# Overview of formation energy and maximum atomic spin moment in crystals that contain nitrogen

The following 19 crystals that contain nitrogen were calculated with PBEsol in Quantum ESPRESSO. The table gives their formation energy and maximum atomic spin moment.

```
crystal            formation energy (eV/atom)  max. spin moment of an atom (μB)
Fe5SnN6 (C2/m)                         0.2296                              2.82
Mn6ZnAgCN (P4mm)                      -0.0968                              2.66
FeWN2 (P6_3/mmc)                      -0.3957                              2.42
Zr5CrN6 (Pmmm)                        -1.7007                              2.27
Zr4CrN5 (Immm)                        -1.6476                              2.23
TiMnN2 (P6_3/mmc)                     -1.0613                              2.01
NbCr2N3 (Immm)                        -0.7946                              1.98
ZrTiCr2N4 (Pmm2)                      -1.2360                              1.95
NbCrN2 (Fd-3m)                        -0.8619                              1.94
VCrN2 (P4/mmm)                        -0.8845                              1.85
ZrTi2CrN4 (P2/m)                      -1.5421                              1.62
Hf2CrN3 (C2/m)                        -1.4485                              1.30
TaNb2Cr3N6 (P31m)                     -0.7202                              1.15
VCrCN (Cm)                            -0.5304                              1.12
ZrCoN2 (R-3m)                         -0.8393                              0.79
KVCuN2 (P-4m2)                        -0.3621                              0.67
Ni4N (Pm-3m)                           0.0354                              0.64
Ti3Cr2MoN6 (P-6)                      -1.0546                              0.34
TiCr2MoN4 (Pmm2)                      -0.9847                              0.20
```

Fe5SnN6 shows the largest maximum atomic spin moment in the table (2.82 μB). The smallest maximum atomic spin moment belongs to TiCr2MoN4 (0.20 μB). In this set, the formation energy does not follow the maximum atomic spin moment in any clear way.